The following table reports calculated band gap and effective hole mass for 6 crystals of space group C2/m, obtained with LDA in CP2K. Structural relaxation had been carried out separately with r2SCAN before the properties were computed.

```
crystal	band gap (eV)	hole mass (mₑ)
Sc3Al2N5	0.4	0.4
Sc5GaN6	0.4	0.4
Y6ScInN8	0.4	0.5
Zr2Al2O7	3.5	1.6
ScAlIn2N4	1.5	0.5
Sc4AlInN6	0.8	0.5
```

For the majority of entries, a crystal whose band gap is larger than that of another also has a larger effective hole mass.